This table reports calculated minimum direct gap, mean nearest-neighbour distance, formation energy and density for 10 crystals that contain antimony. The calculations used PBE in SIESTA.

```
crystal     structure  minimum direct gap (eV)  mean nearest-neighbour distance (Å)  formation energy (eV/atom)  density (g/cm³)
Rb3Au3Sb2        R-3m                     1.37                                3.133                     -0.4677              6.6
Bi3SbTe5Se         Cm                     0.23                                3.048                     -0.2374              7.1
K2Be2SbAs       P-6m2                     0.91                                2.740                     -0.2824              3.2
TiCdSb2S6          R3                     0.93                                2.515                     -0.6988              4.2
Al2SbP            R3m                     0.36                                2.481                     -0.3249              3.3
TiZnSb2S6          R3                     0.87                                2.435                     -0.7091              4.1
LiTi2SbS6          R3                     0.77                                2.431                     -1.1311              3.4
K2NbSbO6        Fm-3m                     1.52                                2.176                     -2.0130              4.9
LaCd2SbO6         R-3                     1.75                                2.126                     -1.7373              6.5
Li5SbO5          C2/m                     2.71                                2.006                     -1.8249              3.5
```

The smallest mean nearest-neighbour distance in the table is that of Li5SbO5 (2.006 Å), and the largest mean nearest-neighbour distance is that of Rb3Au3Sb2 (3.133 Å). A higher formation energy generally goes with a larger mean nearest-neighbour distance in this set. Comparing K2Be2SbAs with Rb3Au3Sb2 gives a counterexample. The formation energy of K2Be2SbAs (-0.2824 eV/atom) exceeds that of Rb3Au3Sb2 (-0.4677 eV/atom), while the mean nearest-neighbour distance of K2Be2SbAs (2.740 Å) is smaller than that of Rb3Au3Sb2 (3.133 Å).